# The band gap, electron affinity and ionisation energy of films that contain scandium

I ran PBE calculations in Quantum ESPRESSO 7.5 for 9 films that contain scandium, and the table collects the resulting band gap, electron affinity and ionisation energy.

| crystal | crystal structure | film | band gap (eV) | electron affinity (eV) | ionisation energy (eV) |
|---|---|---|---|---|---|
| ScNbO4(001) | I4_1/a | 8.0 Å | 3.3 | 4.263 | 7.587 |
| ScGaO3(100) | C2/m | 19.0 Å | 3.4 | 3.047 | 6.450 |
| MgScGaO4(11-20) | R3m | 6.7 Å | 3.1 | 2.752 | 5.877 |
| ScInCu2O4(11-20) | P-3m1 | 6.6 Å | 0.5 | 4.047 | 4.594 |
| Sc3Al2N5(010) | Immm | 4.4 Å | 1.1 | 2.677 | 3.785 |
| Sc2Al3N5(11-20) | – | 8 Å, Sc at the surface | 1.9 | 1.772 | 3.701 |
| Sc2Al5N7(0001) | – | 15 Å, Sc at the surface | 2.2 | 1.357 | 3.579 |
| Y3Sc2InN6(010) | – | 7 Å, Y at the surface | 0.8 | 2.506 | 3.300 |
| YScAlN3(001) | – | 13 Å, Y at the surface | 0.2 | 1.723 | 1.900 |

Crystals with a higher ionisation energy mostly turn out to have a larger band gap as well. ScInCu2O4(11-20) and Sc2Al5N7(0001) break the pattern. With 4.594 eV, ScInCu2O4(11-20) has the higher ionisation energy (against 3.579 eV for Sc2Al5N7(0001)), while its band gap of 0.5 eV is smaller than the 2.2 eV of Sc2Al5N7(0001). The 4 crystals that contain oxygen have a mean band gap of 2.6 eV, the others one of 1.2 eV. ScGaO3(100) has the largest band gap here (3.4 eV), while YScAlN3(001) sits at the other end with 0.2 eV.